This table holds calculated values for 10 crystals with the zinc-blende structure. It gives their lattice parameter a and density. MACE-MPA-0 in MACE 0.3.16 was used. The mean atomic mass is not a calculated result. It follows from the formula.

```
crystal   a (Å)  density (g/cm³)  mean atomic mass (u)
BN       3.6352              3.4                  12.4
AlN      4.4085              3.2                  20.5
GaN      4.5378              6.0                  41.9
CoSi     5.1313              4.3                  43.5
NbSi     5.7891              4.1                  60.5
InN      5.0618              6.6                  64.4
AgBr     6.3294              4.9                  93.9
WP       5.4055              9.0                 107.4
TaAs     5.8134              8.7                 127.9
PtGe     5.5880             10.2                 133.9
```

The mean atomic mass and the lattice parameter a tend to rise together. A higher mean atomic mass mostly goes with a larger lattice parameter a. The tendency does not hold for PtGe and AgBr. The mean atomic mass of PtGe is higher (133.9 u, against 93.9 u for AgBr). Its lattice parameter a is smaller (5.5880 Å, against 6.3294 Å).

WP and NbSi are another exception. WP has the higher mean atomic mass (107.4 u against 60.5 u), but its lattice parameter a is smaller: 5.4055 Å against 5.7891 Å. Consider BN 3.6352 Å, AlN 4.4085 Å, GaN 4.5378 Å, InN 5.0618 Å. One element goes down a group from each crystal to the next. The lattice parameter a rises every time. The largest value of the lattice parameter a is 6.3294 Å, for AgBr. The smallest is 3.6352 Å, for BN. Mean lattice parameter a of the 4 crystals that contain nitrogen: 4.4108 Å. Mean lattice parameter a of the others: 5.6761 Å.